Below are 17 crystals of four elements. Their volume per atom, minimum direct gap and density were calculated with revTPSS. The program was VASP 6.6.1.

| crystal | structure | volume per atom (Å³) | minimum direct gap (eV) | density (g/cm³) |
|---|---|---|---|---|
| ScInB2S6 | R-3 | 19.4 | 1.8 | 3.192 |
| Sr2TiSnO6 | P4/mmm | 12.9 | 2.4 | 5.614 |
| MgHgTeSe | Pmm2 | 31.3 | 0.6 | 5.716 |
| Ba2ZrTiO6 | Fm-3m | 13.9 | 2.4 | 6.082 |
| Pb4TeSeS2 | C2/m | 28.7 | 0.5 | 7.941 |
| LaScB2S6 | R-3 | 22.1 | 2.2 | 2.990 |
| Rb2K2Br2O | I4/mmm | 34.4 | 1.3 | 2.930 |
| BaCaTi2O6 | Amm2 | 12.3 | 2.3 | 4.981 |
| GeSnTeS | R3m | 25.7 | 0.3 | 5.671 |
| Zn2Hg2PbS5 | Imm2 | 24.4 | 1.3 | 6.123 |
| Ba2ZrTiO6 | P4/mmm | 13.9 | 2.1 | 6.080 |
| SrZrAl2O6 | P4/mmm | 10.1 | 2.4 | 5.404 |
| Al4SbAsP2 | Pmm2 | 23.2 | 0.7 | 3.286 |
| Y2ScAlN4 | P-42m | 15.2 | 0.8 | 4.176 |
| Sr2MgWO6 | Fm-3m | 12.5 | 2.9 | 6.367 |
| CdPbTeSe | R3m | 28.2 | 0.9 | 7.748 |
| Mg2TiSnO6 | P4/mmm | 12.1 | 2.1 | 4.270 |

The largest minimum direct gap in the table belongs to Sr2MgWO6, at 2.9 eV. The smallest belongs to GeSnTeS, at 0.3 eV. Crystals with a larger volume per atom mostly have a smaller minimum direct gap.

Not every pair follows the trend. For Ba2ZrTiO6 (Fm-3m), the volume per atom is 13.9 Å³ and the minimum direct gap is 2.4 eV. For Mg2TiSnO6, they are 12.1 Å³ and 2.1 eV. So Ba2ZrTiO6 (Fm-3m) has the larger volume per atom but the larger minimum direct gap. Compare Rb2K2Br2O with GeSnTeS. The volume per atom is 34.4 Å³ for Rb2K2Br2O and 25.7 Å³ for GeSnTeS. Rb2K2Br2O thus has the larger volume per atom. Its minimum direct gap is nevertheless larger, with 1.3 eV versus 0.3 eV. This is another exception. The mean minimum direct gap is 0.6 eV for the 4 crystals that contain tellurium. It is 1.9 eV for the others.